## Crystals of space group Fm-3m: transverse speed of sound, longitudinal speed of sound and mean nearest-neighbour distance

This section reports calculated transverse speed of sound, longitudinal speed of sound and mean nearest-neighbour distance for 13 crystals of space group Fm-3m. All values come from MACE-MPA-0 calculations carried out in MACE.

| crystal | transverse speed of sound (km/s) | longitudinal speed of sound (km/s) | mean nearest-neighbour distance (Å) |
|---|---|---|---|
| PrMg3 | 2.741 | 4.588 | 3.21 |
| Ba2GaOsO6 | 2.849 | 5.275 | 2.19 |
| Ba2InOsO6 | 2.912 | 5.327 | 2.20 |
| LiHf2BiO6 | 2.923 | 5.721 | 2.22 |
| NaScTa2O6 | 2.979 | 6.467 | 2.16 |
| Ba2AlOsO6 | 3.118 | 5.765 | 2.15 |
| Ba2MgTeO6 | 3.183 | 5.511 | 2.18 |
| Ba2TaGaO6 | 3.209 | 5.734 | 2.20 |
| BaGe2PbO6 | 3.385 | 5.951 | 2.14 |
| NaLuZr2O6 | 3.484 | 6.779 | 2.24 |
| Fe8CN | 3.632 | 6.955 | 2.04 |
| Ca6SiCO2 | 4.002 | 6.766 | 2.53 |
| Ca2AlRuO6 | 4.115 | 7.721 | 2.05 |

As a rule, though not without exceptions, the crystals with a higher transverse speed of sound are also those with a higher longitudinal speed of sound. Ba2TaGaO6 and NaScTa2O6 illustrate an exception: the transverse speed of sound of Ba2TaGaO6 (3.209 km/s) is higher than that of NaScTa2O6 (2.979 km/s), but the longitudinal speed of sound of Ba2TaGaO6 (5.734 km/s) is lower than that of NaScTa2O6 (6.467 km/s). Moving down the group within the series Ba2AlOsO6 5.765 km/s, Ba2GaOsO6 5.275 km/s, Ba2InOsO6 5.327 km/s, the longitudinal speed of sound goes up at some steps and down at others. Splitting the table, the 6 entries that contain barium average 5.594 km/s in longitudinal speed of sound, compared with 6.428 km/s for the others. At 7.721 km/s, the longitudinal speed of sound of Ca2AlRuO6 exceeds that of every other entry, and at 4.588 km/s, the longitudinal speed of sound of PrMg3 is below all the rest.